# Single layers: mean nearest-neighbour distance and band gap

The following table gives calculated values for the mean nearest-neighbour distance and band gap of 10 single layers. All values come from PBEsol calculations performed in the unnamed code.

| crystal | mean nearest-neighbour distance (Å) | band gap (eV) |
|---|---|---|
| ZrSe2 | 2.67 | 0.33 |
| Ta2NiTe5 | 2.63 | 0.00 |
| Zr2Ti2TeSe7 | 2.59 | 0.00 |
| TiSnSe4 | 2.58 | 0.00 |
| ZrHfSe6 | 2.55 | 0.15 |
| Ga2TeSeS | 2.53 | 0.00 |
| Pb2BrN | 2.44 | 0.97 |
| ReW2MoSe4S4 | 2.43 | 0.00 |
| TiClO | 2.12 | 0.00 |
| GaN | 1.84 | 2.33 |

Knowing the band gap of a crystal in the table gives little indication of its mean nearest-neighbour distance.